**Density of states near the Fermi level, Fermi velocity, mean nearest-neighbour distance and density of crystals of two elements**

For each of 10 crystals of two elements, the density of states near the Fermi level, Fermi velocity, mean nearest-neighbour distance and density were calculated with LDA, using VASP, and are entered in the table.

| crystal | DOS within 0.2 eV of the Fermi level (states/eV per atom) | mean Fermi velocity (×10⁵ m/s) | mean nearest-neighbour distance (Å) | density (g/cm³) |
|---|---|---|---|---|
| RuW (WC type) | 0.776 | 5.299 | 2.71 | 16.6 |
| Nb3W (Fm-3m) | 1.018 | 6.174 | 2.78 | 11.6 |
| TaS2 (CdI2 type) | 0.453 | 5.749 | 2.45 | 7.5 |
| MnFe3 (R-3m) | 1.322 | 2.780 | 2.36 | 8.9 |
| HfAu (CsCl type) | 1.195 | 4.009 | 2.88 | 16.9 |
| Al2Ni (P-3m1) | 0.392 | 6.193 | 2.43 | 4.7 |
| Cu3Au (Pmm2) | 0.300 | 8.623 | 2.54 | 12.8 |
| NbW (CsCl type) | 0.543 | 8.839 | 2.77 | 14.1 |
| InNi3 (Pmmm) | 1.054 | 2.310 | 2.45 | 9.9 |
| Cu3Pd (I4/mmm) | 0.321 | 8.018 | 2.55 | 10.4 |

There is a general tendency here for a larger mean nearest-neighbour distance to go with a higher density. Against the trend, Nb3W has a density of 11.6 g/cm³, lower than the 16.6 g/cm³ of RuW, even though its mean nearest-neighbour distance of 2.78 Å is larger than the 2.71 Å of RuW. Matching mean nearest-neighbour distance does not mean matching density here. Al2Ni (2.43 Å) has a density of 4.7 g/cm³, InNi3 (2.45 Å) one of 9.9 g/cm³. Taking only the 3 crystals that contain tungsten gives a mean density of 14.1 g/cm³. All other entries give 10.2 g/cm³. HfAu has the highest density, at 16.9 g/cm³. Al2Ni has the lowest, at 4.7 g/cm³.